We ran LDA calculations in GPAW for 17 films with (11-20) faces. The table shows the resulting work function and density of states near the Fermi level. The crystal structures were relaxed beforehand with another method, r2SCAN.

| crystal | crystal structure | film | work function (eV) | DOS within 0.2 eV of the Fermi level (states/eV per atom) |
|---|---|---|---|---|
| BaAlSi(11-20) | P-6m2 | 10.7 Å | 3.3 | 0.6 |
| GePb2C(11-20) | R3m | 6.1 Å | 3.6 | 0.3 |
| BaHfAs2(11-20) | R-3m | 10.0 Å | 3.6 | 0.3 |
| HfSe(11-20) | WC type | 8.7 Å | 3.9 | 0.7 |
| ZrBeB(11-20) | P-6m2 | 8.5 Å | 4.0 | 0.5 |
| NbP(11-20) | WC type | 8.2 Å | 4.3 | 0.6 |
| TaNbC2(11-20) | P-6m2 | 7.4 Å | 4.4 | 0.5 |
| HfBe2(11-20) | P6/mmm | 5.6 Å | 4.5 | 0.9 |
| HfB2(11-20) | P6/mmm | 6.3 Å | 4.5 | 0.4 |
| ScAuSi(11-20) | P-6m2 | 8.4 Å | 4.5 | 0.6 |
| Si3C(11-20) | P3m1 | 10.1 Å | 4.8 | 0.1 |
| MoP(11-20) | WC type | 8.0 Å | 4.8 | 1.0 |
| PdTeSe(11-20) | P3m1 | 9.8 Å | 4.9 | 0.3 |
| AgAu(11-20) | WC type | 8.6 Å | 5.0 | 0.4 |
| TaB2(11-20) | P6/mmm | 9.3 Å | 5.1 | 0.3 |
| PtRu(11-20) | WC type | 5.5 Å | 5.3 | 1.7 |
| Ag2O(11-20) | CdI2 type | 7.7 Å | 5.5 | 0.8 |

Of all crystals in the table, Ag2O(11-20) has the largest work function (5.5 eV). BaAlSi(11-20) has the smallest work function (3.3 eV). In this table, work function and density of states near the Fermi level show no clear relation.